Crystals of space group P-3m1 that contain germanium, minimum direct gap and volume per atom

This table lists the minimum direct gap and volume per atom of 9 crystals of space group P-3m1 that contain germanium, which I calculated with PBEsol in GPAW 26.7.0. Unlike the other columns, the mean atomic mass needs no calculation beyond the formula.

| crystal | minimum direct gap (eV) | mean atomic mass (u) | volume per atom (Å³) |
|---|---|---|---|
| Hf2GeO6 | 2.24 | 58.4 | 10.19 |
| Si3Ge | 0.60 | 39.2 | 20.74 |
| SiGe2 | 0.66 | 57.8 | 21.94 |
| Sr2GeTe3 | 0.93 | 105.1 | 32.55 |
| TiGeO4 | 2.89 | 30.7 | 22.89 |
| SiGe | 0.59 | 50.4 | 21.44 |
| Mg2GeO4 | 3.35 | 26.5 | 11.12 |
| Ba2GeTe3 | 0.52 | 121.7 | 36.22 |
| Ge3Te2Se | 0.19 | 92.0 | 24.15 |

The volume per atom ranges from 10.19 Å³ for Hf2GeO6 up to 36.22 Å³ for Ba2GeTe3. As a rule, the volume per atom is larger where the mean atomic mass is higher, though not in every case. This does not hold for Hf2GeO6 and TiGeO4: Hf2GeO6 has the higher mean atomic mass of the two, 58.4 u against 30.7 u, and still the smaller volume per atom, 10.19 Å³ against 22.89 Å³.